Density, longitudinal speed of sound, minimum optical phonon frequency and Young's modulus of crystals that contain aluminium

The table below lists the density, longitudinal speed of sound, minimum optical phonon frequency and Young's modulus of 10 crystals that contain aluminium, as calculated with PET-MAD-S 1.6 in UPET.

```
crystal      structure  density (g/cm³)  longitudinal speed of sound (km/s)  min. optical phonon at Γ (cm⁻¹)  Young's modulus (GPa)
ZrHfAl4          F-43m              6.1                                6.37                            146.6                  229.3
Ta3Al5            Pmmm              8.8                                5.38                            106.3                  216.6
Al2PN           Pmc2_1              2.8                                9.11                            150.9                  186.1
Y4AlGa3N8          P-4              5.2                                6.46                            122.4                  149.9
Al2Ga3Sb3P2       Imm2              4.5                                4.85                             57.5                   88.8
AlGa3Sb3P         Pmm2              4.9                                4.54                             56.2                   85.6
MgAl2Se4        spinel              4.2                                5.16                             91.6                   82.3
AlInAs2          P-4m2              4.7                                4.69                             76.8                   80.6
MgAl              R-3m              2.3                                6.47                            158.3                   77.4
Al2In2SbAs3         Pm              4.8                                4.46                             52.7                   74.7
```

Al2PN stands at the upper end of the range, with a longitudinal speed of sound of 9.11 km/s, and Al2In2SbAs3 at the lower end, with 4.46 km/s. The longitudinal speed of sound and the minimum optical phonon frequency rise together in most cases, though not in every pair of crystals.

One departure concerns Al2PN and MgAl. With a longitudinal speed of sound of 9.11 km/s, Al2PN exceeds MgAl (6.47 km/s), while its minimum optical phonon frequency, at 150.9 cm⁻¹, is lower than that of MgAl, at 158.3 cm⁻¹. Of the crystals in the table, 3 contain antimony. Their mean longitudinal speed of sound is 4.62 km/s, while that of the remaining crystals is 6.23 km/s.